### On the ionisation energy and electron affinity of films that contain phosphorus

In the table that follows, 9 films that contain phosphorus are listed together with their ionisation energy and electron affinity. These values were not measured but calculated, with PBE in Quantum ESPRESSO.

| crystal | crystal structure | film | ionisation energy (eV) | electron affinity (eV) |
|---|---|---|---|---|
| Al2Ga3P5(11-20) | R3m | 5.8 Å | 5.55 | 5.00 |
| B7As2P5(110) | – | 11 Å, As at the surface | 5.26 | 4.91 |
| Al2GaInP4(010) | Cm | 6.0 Å | 5.50 | 4.90 |
| Nb2AsP(010) | Imm2 | 3.4 Å | 4.86 | 4.79 |
| In2PN(11-20) | P3m1 | 7.8 Å | 5.26 | 4.61 |
| AlIn4P5(11-20) | R3m | 6.2 Å | 5.34 | 4.59 |
| Ga4As3P(11-20) | R3m | 10.1 Å | 5.00 | 4.12 |
| BaMg2P2(11-20) | P-3m1 | 6.6 Å | 3.80 | 2.97 |
| Li2AgP(0001) | P6_3/mmc | 3.8 Å | 1.98 | 1.96 |

Crystals with a higher ionisation energy tended to have a larger electron affinity as well. One exception was AlIn4P5(11-20): its ionisation energy was higher than that of Nb2AsP(010) (5.34 eV against 4.86 eV), yet its electron affinity, 4.59 eV, was smaller than the 4.79 eV of Nb2AsP(010). The highest ionisation energy in the table was that of Al2Ga3P5(11-20), 5.55 eV, and the lowest was that of Li2AgP(0001), 1.98 eV.